Computed formation energy and band gap for a set of crystals that contain cadmium

Listed: formation energy and band gap of 12 crystals that contain cadmium. All values were calculated with PBEsol in SIESTA.

```
crystal              formation energy (eV/atom)  band gap (eV)
Sc2CdO4 (spinel)                        -2.9973           2.82
Mg3CdO4 (P-43m)                         -2.2674           2.02
La2CdPd2 (P4/mbm)                       -0.7330           0.00
Zn3Cd2Se2S3 (R3m)                       -0.6314           1.33
Zn3CdSe4 (Cm)                           -0.5674           1.15
BaGa2CdPd (P4/nmm)                      -0.5571           0.00
MnCdSeS (Cm)                            -0.4903           1.12
Cd3Te2Se (P3m1)                         -0.3209           0.33
ZnCd3HgTe4Se (C222)                     -0.2730           0.48
ZnInCdPd (P4mm)                         -0.2716           0.00
ZnCd (C2/m)                              0.1130           0.00
Mn2CdCuSb2 (R3m)                         0.3982           0.00
```

- The formation energy of Mn2CdCuSb2, 0.3982 eV/atom, is the highest formation energy in the table. At the other end stands Sc2CdO4 with -2.9973 eV/atom.
- A tendency is seen for the formation energy to be lower in crystals whose band gap is larger.
- MnCdSeS and La2CdPd2 run against this. MnCdSeS has the larger band gap (1.12 eV against 0.00 eV), but its formation energy, -0.4903 eV/atom, is higher than the -0.7330 eV/atom of La2CdPd2.
- An exception is also observed between ZnCd3HgTe4Se and BaGa2CdPd. With band gap values of 0.48 eV and 0.00 eV, the larger band gap belongs to ZnCd3HgTe4Se. However, the formation energy of ZnCd3HgTe4Se (-0.2730 eV/atom) is higher than that of BaGa2CdPd (-0.5571 eV/atom).

Whether each of these crystals can actually be made is not established by such calculations, and some are known only on paper.